### Computed mean nearest-neighbour distance and elastic constant C12 for crystals of space group R-3m

This table covers 10 crystals of space group R-3m. It shows the mean nearest-neighbour distance and elastic constant C12 of each. The values were computed with PET-MAD-S 1.6+D3(BJ), using UPET 0.3.1.

```
crystal    mean nearest-neighbour distance (Å)  C12 (GPa)
Sb2Te3                                  3.0246      16.70
Bi2Te3                                  3.0949      16.78
SrPbI2F2                                2.8503      17.98
ScInS2                                  2.7262      23.97
AgBiF4                                  2.3455      62.36
NaAsF4                                  2.1528      72.06
BaCdCl2F2                               2.4729      73.82
NaPF4                                   2.0477     104.50
MgGeN2                                  2.0619     145.14
Hf3Si3N8                                1.9591     193.60
```

Of all crystals here, Hf3Si3N8 has the highest elastic constant C12. Its value is 193.60 GPa. The lowest elastic constant C12 is that of Sb2Te3, at 16.70 GPa. The elastic constant C12 mostly falls as the mean nearest-neighbour distance grows. A few crystals may break this pattern. An exception: Bi2Te3 has a mean nearest-neighbour distance of 3.0949 Å, above the 3.0246 Å of Sb2Te3. Its elastic constant C12, 16.78 GPa, is higher than the 16.70 GPa of Sb2Te3.